**How crystals that contain mercury compare: mean nearest-neighbour distance and band gap**

The table lists 10 crystals that contain mercury. For each one it gives the mean nearest-neighbour distance and band gap. All values were calculated with PBE in SIESTA. Calculations like these cannot tell whether every one of these crystals can actually be made. Some exist only on paper.

| crystal | structure | mean nearest-neighbour distance (Å) | band gap (eV) |
|---|---|---|---|
| Zn3CdHg2S6 | P1 | 2.426 | 1.04 |
| CdNi6Hg2Pb3 | P-6m2 | 2.667 | 0.00 |
| AuHg | NiAs type | 2.835 | 0.00 |
| Hg3Te2S | I-4m2 | 2.755 | 0.00 |
| HgS | wurtzite | 2.599 | 0.00 |
| Mg3HgSe2S2 | Cm | 2.531 | 1.60 |
| ZnCdHgS3 | P3m1 | 2.477 | 0.60 |
| MgCdHg2Te4 | Pm | 2.856 | 0.30 |
| MgHg4S5 | R3m | 2.543 | 0.21 |
| Zn3HgS4 | Cm | 2.400 | 1.25 |

The 3 crystals that contain zinc have a mean band gap of 0.96 eV. The others average 0.30 eV. As a rule, the mean nearest-neighbour distance goes down as the band gap goes up. It is a tendency, not a law. Not every crystal fits. MgCdHg2Te4 has a larger band gap than HgS, 0.30 eV against 0.00 eV. Yet its mean nearest-neighbour distance is larger, 2.856 Å against 2.599 Å.